Computed ionisation energy, electron affinity and band gap for films with (11-20) faces that contain tellurium

The table lists ionisation energy, electron affinity and band gap for 15 films with (11-20) faces that contain tellurium, all calculated with HSE06@PBE in GPAW 26.7.0. All structures come from an earlier relaxation with PBE, a different method.

| crystal | crystal structure | film | ionisation energy (eV) | electron affinity (eV) | band gap (eV) |
|---|---|---|---|---|---|
| BeTe(11-20) | wurtzite | 4.0 Å | 6.376 | 2.7 | 3.72 |
| ZnTe(11-20) | wurtzite | 4.4 Å | 6.165 | 2.7 | 3.46 |
| Mg2Zn8Te5S5(11-20) | – | 8 Å, Te at the surface | 6.173 | 3.1 | 3.12 |
| CdPbTeS(11-20) | R3m | 4.3 Å | 5.744 | 2.9 | 2.85 |
| MgCdTe2(11-20) | P3m1 | 7.0 Å | 6.086 | 3.3 | 2.80 |
| Cd2TeSe(11-20) | R3m | 4.5 Å | 6.082 | 3.5 | 2.61 |
| MgZnCdTe3(11-20) | P3m1 | 9.1 Å | 5.921 | 3.4 | 2.47 |
| CdPbTeSe(11-20) | R3m | 6.5 Å | 5.385 | 3.2 | 2.23 |
| ZnCdTeSe(11-20) | R3m | 8.8 Å | 6.014 | 3.8 | 2.17 |
| Cd3Te2Se(11-20) | P3m1 | 6.9 Å | 5.878 | 3.8 | 2.07 |
| Cd3TeSe2(11-20) | P3m1 | 9.0 Å | 6.054 | 4.1 | 1.95 |
| HgCdTe2(11-20) | – | 7 Å, Te at the surface | 5.510 | 3.9 | 1.61 |
| Pb2TeSe(11-20) | R-3m | 9.0 Å | 5.098 | 3.6 | 1.50 |
| AgSbTeSe(11-20) | P3m1 | 8.5 Å | 5.444 | 4.0 | 1.40 |
| Cd3Hg3Te2S4(11-20) | – | 7 Å, S at the surface | 6.034 | 4.9 | 1.11 |

Looking at the band gap alone, the range runs from 1.11 eV for Cd3Hg3Te2S4(11-20) to 3.72 eV for BeTe(11-20). The electron affinity and the band gap tend to move in opposite directions: a crystal whose electron affinity is larger usually has a smaller band gap. Cd2TeSe(11-20) runs against this: its electron affinity is larger than that of CdPbTeSe(11-20) (3.5 eV against 3.2 eV), yet its band gap, 2.61 eV, is larger than the 2.23 eV of CdPbTeSe(11-20). Cd3TeSe2(11-20) and Pb2TeSe(11-20) also go against the tendency. The electron affinity of Cd3TeSe2(11-20) is larger, 4.1 eV compared with 3.6 eV, but the band gap of Cd3TeSe2(11-20) is larger, 1.95 eV compared with 1.50 eV.